Table of work function and net spin moment per atom for single layers

Below are the work function and net spin moment per atom of 7 single layers. All values come from calculations with vdW-DF-cx in SIESTA.

```
crystal  work function (eV)  net moment per atom (μB)
CoCl2                   6.1                     1.000
NiCuBr4                 6.1                     0.458
VSnS4                   5.9                     0.111
VMoSe4                  5.5                     0.117
VPt2Se6                 5.3                     0.128
FeNiBr4                 5.3                     1.000
VPt2Te6                 4.7                     0.180
```

Comparing the net spin moment per atom with the work function, no clear pattern appears in these data. Averaged over the 4 crystals that contain vanadium, the net spin moment per atom comes to 0.134 μB, compared with 0.819 μB for the rest.